**Films with (010) faces and their calculated electron affinity and surface energy**

Below, electron affinity and surface energy for 7 films with (010) faces. All of it was calculated in VASP at the PBEsol level.

```
crystal         crystal structure    film  electron affinity (eV)  surface energy (J/m²)
Pb2Bi2Te5(010)                 Cm  12.7 Å                   3.979                    0.2
SiGeO4(010)                    Pc  14.1 Å                   5.048                    1.5
Cu2SnS3(010)                   Cc  11.4 Å                   4.831                    0.5
Ga3AsP2(010)                 Imm2   5.8 Å                   5.019                    0.9
LiGaO2(010)                Pna2_1   9.6 Å                   3.707                    1.4
In6AsP5(010)                   Cm   6.3 Å                   4.668                    0.7
ZrO2(010)                  P2_1/c   5.2 Å                   1.581                    2.4
```

ZrO2(010) has the highest surface energy in the table, 2.4 J/m², while Pb2Bi2Te5(010) has the lowest, 0.2 J/m². Sorting by surface energy does not put the electron affinity in any recognisable order. The 3 crystals that contain oxygen have a mean surface energy of 1.8 J/m². For the others it is 0.6 J/m².